Computed elastic constant C44, formation energy and volume per atom of crystals of two elements

The table lists elastic constant C44, formation energy and volume per atom for 9 crystals of two elements, all calculated with MACE-MPA-0 in MACE 0.3.16.

```json
[
  {"crystal": "MgNb2", "structure": "P6_3/mmc", "C44 (GPa)": 26.61, "formation energy (eV/atom)": 0.34, "volume per atom (Å³)": 18.347},
  {"crystal": "Si4Pb", "structure": "I-4m2", "C44 (GPa)": 28.50, "formation energy (eV/atom)": 0.24, "volume per atom (Å³)": 24.039},
  {"crystal": "CoCu2", "structure": "CdI2 type", "C44 (GPa)": 54.86, "formation energy (eV/atom)": 0.10, "volume per atom (Å³)": 11.559},
  {"crystal": "Fe3Sn", "structure": "Fm-3m", "C44 (GPa)": 85.91, "formation energy (eV/atom)": 0.09, "volume per atom (Å³)": 13.657},
  {"crystal": "SmY", "structure": "NiAs type", "C44 (GPa)": 23.57, "formation energy (eV/atom)": -0.01, "volume per atom (Å³)": 33.019},
  {"crystal": "Li7Mg", "structure": "P-6m2", "C44 (GPa)": 7.22, "formation energy (eV/atom)": -0.01, "volume per atom (Å³)": 20.064},
  {"crystal": "Ta8Pd", "structure": "I4/mmm", "C44 (GPa)": 60.69, "formation energy (eV/atom)": -0.08, "volume per atom (Å³)": 18.012},
  {"crystal": "Al4Rh", "structure": "I4/m", "C44 (GPa)": 24.21, "formation energy (eV/atom)": -0.42, "volume per atom (Å³)": 14.882},
  {"crystal": "RuO2", "structure": "rutile", "C44 (GPa)": 82.88, "formation energy (eV/atom)": -1.17, "volume per atom (Å³)": 10.972}
]
```

On the whole, a larger volume per atom went with a lower elastic constant C44 in this table. Si4Pb and Al4Rh did not fit the tendency. Si4Pb had the larger volume per atom, 24.039 Å³ against 14.882 Å³, and still the higher elastic constant C44, 28.50 GPa against 24.21 GPa. The volume per atom was almost equal for MgNb2 and Ta8Pd, at 18.347 Å³ and 18.012 Å³, while the elastic constant C44 differed clearly, at 26.61 GPa and 60.69 GPa.